## Densities of states near the Fermi level of crystals of three elements, calculated values

Using PBEsol+SOC in FLEUR, we calculated the densities of states near the Fermi level of 9 crystals of three elements, which the table below summarizes. All structures used here were relaxed beforehand with r2SCAN. No calculation enters the mean atomic mass, which is fixed by the chemical formula.

| crystal | DOS within 0.2 eV of the Fermi level (states/eV per atom) | mean atomic mass (u) |
|---|---|---|
| GaPd5P (P4/mmm) | 0.1 | 90 |
| TiTaSi (P4/nmm) | 0.6 | 86 |
| Zr2TiIn (P4/mmm) | 1.0 | 86 |
| TaWMo2 (P2/m) | 0.4 | 139 |
| AgSbTe2 (R-3m) | 0.3 | 121 |
| Ta2NbC3 (P-3m1) | 0.3 | 82 |
| PtRhW6 (P4/mmm) | 0.9 | 175 |
| In2AsP (P4/mmm) | 0.6 | 84 |
| TaAl6Cu (P4/mmm) | 0.5 | 51 |

Zr2TiIn has the highest density of states near the Fermi level in the table, and GaPd5P has the lowest density of states near the Fermi level. Across these crystals, the density of states near the Fermi level does not follow the mean atomic mass in any clear way.